The densities of states near the Fermi level of crystals that contain antimony

The table lists the densities of states near the Fermi level of 17 crystals that contain antimony, calculated with LDA in Quantum ESPRESSO 7.5. The crystal structures had been relaxed beforehand with r2SCAN. The column of mean atomic mass is derived from the formula rather than calculated.

```
crystal,structure,DOS within 0.2 eV of the Fermi level (states/eV per atom),mean atomic mass (u)
SrCd2Sb2,P-3m1,0.035,111.2
Ga3SbP2,P3m1,0.037,65.5
SrZn2Sb2,P-3m1,0.044,92.4
Ga2In3Sb4As,R3m,0.046,104.6
Hg2Ge2Sb3P,C2,0.067,117.8
SbO2F,P4/mmm,0.129,43.2
NaZnSb,P4/nmm,0.132,70.0
Mg3Sb2As2P2,Cmm2,0.243,58.7
LaYCu2Sb4,P4mm,0.298,105.2
GeSb2Se4,R-3m,0.345,90.3
Al4Sb3N,P-43m,0.362,60.9
In4Sb3N,P-43m,0.446,104.8
GeSb2Te2Se2,R-3m,0.458,104.2
BaNa6Sb,R-3m,0.576,49.6
WSb2,I4/mcm,0.693,142.5
Pt7Sb,Fm-3m,1.127,185.9
Pd7Sb,Fm-3m,1.228,108.3
```

The mean atomic mass does not follow the density of states near the Fermi level in any clear way here. The density of states near the Fermi level of Pd7Sb, 1.228 states/eV per atom, is the highest in the table, and that of SrCd2Sb2, 0.035 states/eV per atom, is the lowest.